# Table of effective hole mass and Young's modulus for crystals that contain potassium

We calculated effective hole mass and Young's modulus for 11 crystals that contain potassium. The method was PBE. The program was the unnamed code. The results are listed below.

```
crystal	hole mass (mₑ)	Young's modulus (GPa)
KHf2BiO6 (C2/m)	0.72	90
KZr2BiO6 (C2/m)	0.72	87
KBa4P3O (I4/mcm)	0.83	46
RbKSn2O3 (R-3m)	0.25	45
K2NaAlAsP (Ima2)	2.37	37
K3Na2Br5 (I4/mmm)	1.50	21
KGaF4 (I-4m2)	4.30	20
K3PSe2S2 (Fmm2)	1.30	19
K3IBr2 (P-3m1)	1.54	17
KNaH2S2 (Pm)	1.04	14
KAlF4 (I-4m2)	4.20	13
```

- The Young's moduli mostly run against the effective hole masses. A crystal with a larger effective hole mass usually has a lower Young's modulus.
- K2NaAlAsP and KNaH2S2 run against this tendency. The effective hole mass of K2NaAlAsP is larger, at 2.37 mₑ against 1.04 mₑ. Yet its Young's modulus is higher, at 37 GPa against 14 GPa.
- A further case runs against the tendency. For KGaF4, the effective hole mass is 4.30 mₑ, and for K3IBr2 it is 1.54 mₑ. The Young's modulus of KGaF4 is higher, at 20 GPa compared to 17 GPa for K3IBr2.
- The effective hole mass ranges from 0.25 mₑ for RbKSn2O3 to 4.30 mₑ for KGaF4.

Some crystals in this set exist only on paper. Calculations of this kind cannot tell which ones can be made.